Computed maximum shift of a host atom, outward shift of the neighbours and defect formation energy of germanium vacancies

Below you will find maximum shift of a host atom, outward shift of the neighbours and defect formation energy of 18 germanium vacancies. The numbers come from SevenNet-l3i5 calculations run in SevenNet 0.13.0.

| crystal | crystal structure | defect | max. shift of a host atom (Å) | mean outward shift of neighbours (Å) | defect formation energy (eV) |
|---|---|---|---|---|---|
| Si2Ge3Sn | Imm2 | Ge vacancy (next to 2 Ge and 2 Sn), cell of 29 atoms | 0.4 | -0.369 | 1.0 |
| Ge2SnN4 | P2_1/m | Ge vacancy (site 1 of 2), cell of 27 atoms | 0.6 | 0.099 | 8.9 |
| Si7Ge2Sn | R3m | Ge vacancy (next to 4 Si), cell of 29 atoms | 0.3 | -0.291 | 2.8 |
| Ge15Sn | P3m1 | Ge vacancy (site 1 of 15), cell of 47 atoms | 0.5 | -0.397 | 1.4 |
| Si5Ge6Sn | Pm | Ge vacancy (site 1 of 6), cell of 23 atoms | 0.4 | -0.274 | 2.5 |
| Ti3GeO8 | C2/m | Ge vacancy, cell of 47 atoms | 0.2 | 0.190 | 9.2 |
| SiGe7 | Cmm2 | Ge vacancy (site 3 of 5), cell of 31 atoms | 0.4 | -0.391 | 1.9 |
| SiGeSn2 | R3m | Ge vacancy, cell of 27 atoms | 0.4 | -0.365 | 1.2 |
| GaAuGeTe4 | I-4 | Ge vacancy, cell of 34 atoms | 0.5 | -0.510 | 1.3 |
| Si5Ge3 | P3m1 | Ge vacancy (site 3 of 3), cell of 31 atoms | 0.4 | -0.329 | 2.5 |
| Si3Ge2C | P3m1 | Ge vacancy (site 1 of 4), cell of 35 atoms | 0.5 | -0.446 | 0.3 |
| SiGe3O8 | P2/m | Ge vacancy (site 2 of 2), cell of 47 atoms | 0.1 | 0.066 | 11.2 |
| SiGe4Sn3 | P3m1 | Ge vacancy (site 3 of 4), cell of 31 atoms | 0.5 | -0.427 | 1.0 |
| SiGe2SnO8 | Cmmm | Ge vacancy, cell of 23 atoms | 0.2 | 0.128 | 10.3 |
| GeSnSeS | R3m | Ge vacancy, cell of 27 atoms | 0.1 | 0.112 | 0.1 |
| Si2GeN4 | P2_1/m | Ge vacancy, cell of 27 atoms | 0.2 | 0.113 | 8.7 |
| PdPt3Si2Ge2 | Pm | Ge vacancy (next to 1 Pd, 5 Pt and 2 Si), cell of 31 atoms | 0.2 | -0.038 | 1.1 |
| SiGeO4 | Cmmm | Ge vacancy, cell of 23 atoms | 0.1 | 0.088 | 10.9 |

In most cases a larger maximum shift of a host atom goes along with a smaller outward shift of the neighbours. Compare the Ge vacancy in Ge2SnN4 with the Ge vacancy in Si2Ge3Sn: the Ge vacancy in Ge2SnN4 has the larger maximum shift of a host atom, 0.6 Å against 0.4 Å, and still its outward shift of the neighbours is larger, 0.099 Å against -0.369 Å. The Ge vacancy in Ti3GeO8 comes out on top for outward shift of the neighbours with 0.190 Å, while the Ge vacancy in GaAuGeTe4 sits at the bottom with -0.510 Å.